The table below lists the elastic constant C44, elastic constant C12, Poisson's ratio and Young's modulus of 14 crystals that contain oxygen, calculated with rigid-ion Morse in LAMMPS.

| crystal | C44 (GPa) | C12 (GPa) | Poisson's ratio | Young's modulus (GPa) |
|---|---|---|---|---|
| CaZnO2 (P3m1) | 1.85 | 71.6 | 0.4528 | 26.0 |
| Ti2ZnNiO6 (R3) | 53.89 | 132.5 | 0.3007 | 203.9 |
| Ca3ZnO4 (Pm-3m) | 52.58 | 52.6 | 0.2623 | 178.3 |
| Mg2ZrSiO6 (R3) | 52.20 | 143.6 | 0.2978 | 192.2 |
| Zr4GeO10 (R-3m) | 231.25 | 188.4 | 0.2990 | 355.9 |
| Mg3Zn4O7 (R3m) | 29.71 | 112.0 | 0.3849 | 95.0 |
| TiZn4SiO8 (F-43m) | 109.08 | 136.8 | 0.2922 | 218.8 |
| SrAl2SnO6 (P4/mmm) | 109.38 | 206.4 | 0.3351 | 193.7 |
| Mg2SiO4 (spinel) | 107.39 | 124.1 | 0.2705 | 250.9 |
| GeO2 (rutile) | 168.88 | 184.0 | 0.2558 | 412.4 |
| ZnO (wurtzite) | 43.19 | 140.1 | 0.3803 | 108.2 |
| NiO (R-3m) | 115.23 | 116.1 | 0.2501 | 289.8 |
| Sr4ZrO6 (R-3c) | 42.37 | 59.6 | 0.3040 | 86.4 |
| TiO2 (Pa-3) | 102.54 | 164.3 | 0.3065 | 277.3 |

The data suggest an inverse link between Young's modulus and Poisson's ratio, in the sense that a lower Poisson's ratio is mostly found together with a higher Young's modulus. Against this tendency, TiO2 has a higher Young's modulus than Ca3ZnO4 (277.3 GPa and 178.3 GPa) but a higher Poisson's ratio (0.3065 and 0.2623). The crystals CaZnO2 and NiO mark the two ends of the range in Poisson's ratio, with 0.4528 and 0.2501, respectively. A comparison of group means shows that the 6 crystals that contain zinc average 0.3455 in Poisson's ratio, and the others 0.2898.